### Computed work function and density of states near the Fermi level in films that contain titanium

In this table you will find 15 films that contain titanium. I computed their work function and density of states near the Fermi level with PBEsol, running VASP 6.6.1.

```
crystal           crystal structure                     film  work function (eV)  DOS within 0.2 eV of the Fermi level (states/eV per atom)
Ti4VCN4(001)                   Immm                    7.4 Å                3.32                                                      0.590
Ti2CrN3(10-10)                P-3m1                    5.1 Å                3.66                                                      0.451
ZrTiC2(11-20)                  R-3m                    8.0 Å                3.75                                                      0.424
TiTaVC3(110)                   I4mm                    6.5 Å                3.79                                                      0.334
TiW(100)                       Cmmm                    7.9 Å                3.85                                                      1.257
Ti6HgSn3Pb2(110)                  –   7 Å, Pb at the surface                4.08                                                      0.933
TiTaAl4(010)                   Amm2                    3.9 Å                4.23                                                      0.709
Ti2NbWO8(001)                  Immm                   10.2 Å                4.28                                                      0.666
HfTiC2(110)                  P4/mmm                   11.2 Å                4.30                                                      0.189
Ti2Al3B10(10-11)                  –  10 Å, Ti at the surface                4.31                                                      0.414
TiWO4(100)                     Pmma                    3.9 Å                4.50                                                      0.196
TiMo2(010)                   P2_1/m                    8.8 Å                4.56                                                      1.088
TiCoCu2(110)                   P4mm                    4.3 Å                4.56                                                      0.629
TiCu2(001)                     Cmcm                    4.4 Å                4.57                                                      0.801
TiAl2CoNi2(010)                Amm2                    6.2 Å                4.71                                                      0.676
```

Of the crystals in the table, TiW(100) has the highest density of states near the Fermi level (1.257 states/eV per atom) and HfTiC2(110) the lowest (0.189 states/eV per atom). If there is a connection between work function and density of states near the Fermi level in these crystals, the table does not show it clearly.